### Results for crystals that contain copper: density and volume per atom

Calculations with PBEsol+D4, carried out in GPAW, gave the density and volume per atom of 13 crystals that contain copper shown in the table. The mean atomic mass was not calculated but followed directly from the formula of each crystal.

```
crystal	structure	mean atomic mass (u)	density (g/cm³)	volume per atom (Å³)
Al3Cu	Cu3Au type	36	4.15	14.46
Al3Cu	P4/mmm	36	4.15	14.45
Al2Cu	P4/mmm	39	4.17	15.60
CuO	WC type	40	7.19	9.18
CuO	Cccm	40	6.21	10.63
CuCl2	P4/mmm	45	3.05	24.38
AlCu	CsCl type	45	5.91	12.72
Cu3Ge	P-6m2	66	8.71	12.55
Cu3Pd	Cu3Au type	74	10.22	12.07
YCu	CsCl type	76	6.43	19.67
CuPd	Cmmm	85	10.78	13.09
CuI	zinc blende	95	6.08	26.01
CuAu	P4/mmm	130	15.29	14.15
```

A tendency was seen for the mean atomic mass to be higher in crystals with a higher density. For Cu3Ge and CuI, the relation was reversed: Cu3Ge had the higher density (8.71 g/cm³, compared with 6.08 g/cm³), yet its mean atomic mass (66 u) was lower than that of CuI (95 u).

The lower density of CuI compared with Cu3Ge, despite its heavier atoms, is explained by the volume per atom: 26.01 Å³ for CuI against 12.55 Å³ for Cu3Ge. A further exception was found for Al2Cu and CuCl2. Although the density of Al2Cu was higher (4.17 g/cm³ vs. 3.05 g/cm³), its mean atomic mass of 39 u was lower than the 45 u of CuCl2. The volume per atom of CuCl2 is 24.38 Å³, against 15.60 Å³ for Al2Cu. This larger volume makes CuCl2 the less dense crystal even though its atoms are heavier. The highest density in the set belonged to CuAu, at 15.29 g/cm³, while CuCl2 had the lowest density, at 3.05 g/cm³. For the 4 crystals that contain aluminium, the density averaged 4.60 g/cm³. The other crystals averaged 8.22 g/cm³.